**Computed effective electron mass and mean nearest-neighbour distance across crystals of space group Imm2**

Here are calculated values for 9 crystals of space group Imm2, covering effective electron mass and mean nearest-neighbour distance, obtained with r2SCAN using the unnamed code.

```
crystal	electron mass (mₑ)	mean nearest-neighbour distance (Å)
CdWPb2O6	1.859	2.0344
SrHfAl2O6	1.150	1.9528
SrTi2PbO6	0.776	2.0138
KYPdO3	0.515	2.1183
MgSiO3	0.392	1.8076
Ca3MgSe4	0.294	2.7852
ZnCd2S3	0.166	2.4060
MgCdHgTe3	0.097	2.8183
In5As3P2	0.031	2.5913
```

Crystals with a larger effective electron mass tend to have a smaller mean nearest-neighbour distance, though the trend is not strict. The trend breaks for CdWPb2O6 relative to MgSiO3, where a larger effective electron mass (1.859 mₑ rather than 0.392 mₑ) comes with a mean nearest-neighbour distance that is larger, namely 2.0344 Å rather than 1.8076 Å. The mean nearest-neighbour distance spans from 1.8076 Å for MgSiO3 up to 2.8183 Å for MgCdHgTe3.